Effective electron mass, refractive index and static permittivity across crystals of space group Pm-3m

Below are 8 crystals of space group Pm-3m. The effective electron mass, refractive index and static permittivity in the table come from PBEsol calculations run in Quantum ESPRESSO.

\begin{tabular}{lrrr}
\hline
crystal & electron mass (mₑ) & long-wavelength refractive index & static relative permittivity \\
\hline
K4HCl3 & 0.961 & 1.58 & 11.6 \\
CsK3F4 & 0.503 & 1.46 & 11.4 \\
CsRb3F4 & 0.452 & 1.49 & 8.4 \\
CsK3Cl4 & 0.440 & 1.55 & 6.9 \\
BaSr3S4 & 0.408 & 2.21 & 13.3 \\
Sr4SeS3 & 0.391 & 2.23 & 11.8 \\
KNa3I4 & 0.281 & 1.82 & 8.3 \\
Li3AgBr4 & 0.250 & 2.07 & 18.1 \\
\hline
\end{tabular}

The extremes of the effective electron mass are K4HCl3 at 0.961 mₑ and Li3AgBr4 at 0.250 mₑ. The effective electron mass and the refractive index tend to move in opposite directions in this table. An exception to this is K4HCl3 compared with CsRb3F4. Its effective electron mass is larger (0.961 mₑ against 0.452 mₑ), and still its refractive index (1.58) is higher than that of CsRb3F4 (1.49).